This table gives calculated band gap and mean nearest-neighbour distance for 12 crystals that contain germanium. The calculations used HSE06 and were run in VASP.

| crystal | band gap (eV) | mean nearest-neighbour distance (Å) |
|---|---|---|
| CaGe2O5 (C2/c) | 4.635 | 1.83 |
| SrGeTeO6 (P312) | 5.239 | 1.97 |
| Cu4SiGeS6 (P1) | 1.821 | 2.20 |
| Cu2GeS3 (Cc) | 1.420 | 2.24 |
| ZnBeGeSnP4 (I-4) | 1.732 | 2.28 |
| CdAg2GeS4 (Pmn2_1) | 1.816 | 2.34 |
| CaCu2GeSe2S2 (C2) | 2.197 | 2.35 |
| SiGe (P3m1) | 1.078 | 2.40 |
| Zn4Ge2SnPbAs8 (C2) | 0.619 | 2.47 |
| Ca6SiGeO2 (Fm-3m) | 0.494 | 2.55 |
| Mg4SiGe (P4/mmm) | 0.434 | 2.75 |
| Ge3PbTe4 (Pm) | 0.803 | 2.85 |

There is a general tendency for the mean nearest-neighbour distance to be smaller when the band gap is larger. Against this tendency, the mean nearest-neighbour distance of CaCu2GeSe2S2 is larger than that of Cu2GeS3, 2.35 Å as opposed to 2.24 Å, even though CaCu2GeSe2S2 has the larger band gap of the two (2.197 eV as opposed to 1.420 eV). Among these crystals, Ge3PbTe4 shows the largest mean nearest-neighbour distance (2.85 Å), while CaGe2O5 shows the smallest (1.83 Å). Whether every one of these crystals can actually be made is not settled by such calculations. Some are known only on paper.